Change in volume per atom and distance to the site's neighbours in point defects in crystals that contain sulfur

I calculated the change in volume per atom and distance to the site's neighbours of 13 point defects in crystals that contain sulfur with MS2 in GPAW, and the table below lists the results.

```
crystal,crystal structure,defect,change in volume (%),mean distance to neighbours (Å)
ZnS,P6_3mc,25% In,10.0,2.662
In2SeS2,C2,25% Br,9.2,3.063
Zn4SeS3,Pm,25% In,8.7,2.643
SnPb3S4,P4/mmm,25% Bi,6.2,3.054
LiNbS2,P6_3/mmc,25% Br,5.3,2.802
Cd4SeS3,P3m1,25% In,4.0,2.598
Zn4CdSe2S3,R3m,"Br-doped, cell of 30 atoms",2.7,2.684
TaCu3S4,P-43m,"Cd-doped, cell of 32 atoms",2.6,2.581
Zn3Cd3SeS5,P3m1,"Bi-doped, cell of 36 atoms",1.9,2.771
Co2CuS4,spinel,12.5% P,-0.1,2.265
Cd4Te2SeS,Pmm2,25% Ag,-3.8,2.655
SnS2,Fd-3m,25% Cu,-5.7,2.404
NbSnS2,P6_3/mmc,25% O,-8.8,2.206
```

The largest distance to the site's neighbours here belongs to In2SeS2 with 25% Br, at 3.063 Å. At the other end is NbSnS2 with 25% O, with 2.206 Å. As a rule, a larger change in volume per atom goes with a larger distance to the site's neighbours in this table. Compare Zn4SeS3 with 25% In with Bi-doped Zn3Cd3SeS5: the first has the larger change in volume per atom (8.7 % against 1.9 %) and still the smaller distance to the site's neighbours (2.643 Å against 2.771 Å).